# Data brief on crystals of space group Pnma: band gap, volume per atom, density and formation energy

I ran PBEsol calculations in VASP on 12 crystals of space group Pnma, and the table below collects their band gap, volume per atom, density and formation energy.

| crystal | band gap (eV) | volume per atom (Å³) | density (g/cm³) | formation energy (eV/atom) |
|---|---|---|---|---|
| LiFeAsO4 | 0.00 | 11.0 | 4.354 | -1.4405 |
| CsSnI3 | 1.92 | 42.8 | 4.906 | -1.1367 |
| CdBiS2Cl | 1.91 | 23.2 | 6.017 | -0.6703 |
| TiRuSi | 0.00 | 14.2 | 6.917 | -0.8475 |
| BiF3 | 5.02 | 13.3 | 8.302 | -2.4573 |
| CoGe | 0.00 | 12.7 | 8.614 | -0.2844 |
| Lu3NbO7 | 2.84 | 12.6 | 8.777 | -3.3840 |
| RhGe | 0.00 | 14.9 | 9.811 | -0.5827 |
| Mo3C | 0.00 | 12.6 | 9.887 | -0.0301 |
| ZrPb | 0.00 | 23.9 | 10.388 | -0.1513 |
| Pd3B | 0.00 | 12.4 | 11.041 | -0.2944 |
| IrGe | 0.00 | 15.5 | 14.228 | -0.3356 |

On the whole, a larger band gap mostly comes with a lower formation energy here. CdBiS2Cl and LiFeAsO4 do not fit the tendency. With 1.91 eV against 0.00 eV, CdBiS2Cl has the larger band gap, while its formation energy of -0.6703 eV/atom is higher than the -1.4405 eV/atom of LiFeAsO4. Of all entries, Mo3C shows the highest formation energy, -0.0301 eV/atom. At the other end is Lu3NbO7, with -3.3840 eV/atom. Down the group, the formation energy goes up and down rather than steadily: CoGe -0.2844 eV/atom, RhGe -0.5827 eV/atom, IrGe -0.3356 eV/atom. I expect these band gaps to be smaller than measured ones, as is usual with PBEsol.